**Volume per atom, density and formation energy of crystals of three elements**

The volume per atom, density and formation energy given here for 17 crystals of three elements are calculated values, obtained with SevenNet-l3i5 in SevenNet.

| crystal | structure | volume per atom (Å³) | density (g/cm³) | formation energy (eV/atom) |
|---|---|---|---|---|
| YScO3 | R3c | 13.2 | 4.575 | −3.524 |
| Zr2HfO6 | P-3m1 | 11.2 | 7.513 | −3.340 |
| CaPbF4 | R-3m | 16.0 | 5.606 | −3.187 |
| BaYO3 | Imma | 17.4 | 5.241 | −2.718 |
| Ti2SO3 | Amm2 | 12.5 | 3.887 | −2.462 |
| BaTaS3 | P6_3/mmc | 24.1 | 5.715 | −1.498 |
| ScAlN2 | P3m1 | 12.6 | 3.298 | −1.468 |
| In2Pb3O6 | I4/mmm | 16.7 | 8.588 | −1.130 |
| PdPtSi | half-Heusler | 15.7 | 11.630 | −0.725 |
| HfCoSi | half-Heusler | 16.2 | 9.074 | −0.700 |
| Zr3Cu4Si2 | P-62m | 15.6 | 6.889 | −0.533 |
| Fe3CoB4 | Pm | 8.0 | 7.029 | −0.415 |
| CoNi3Si8 | Pm-3m | 13.2 | 4.835 | −0.398 |
| RbIn6Au4 | P-6m2 | 24.8 | 9.510 | −0.275 |
| MnCdTe2 | P312 | 26.7 | 6.564 | −0.188 |
| Ni3AuSn2 | P6/mmm | 17.2 | 9.800 | −0.130 |
| CoNiCu2 | Cm | 11.3 | 9.025 | 0.053 |

No clear relation between the volume per atom and the density is apparent in this table. The density of a crystal equals its mean atomic mass divided by its volume per atom. If these are given in u and Å³, multiplication by 1.6605 converts the result to g/cm³. Values of volume per atom extend from 8.0 Å³, calculated for Fe3CoB4, up to 26.7 Å³, calculated for MnCdTe2.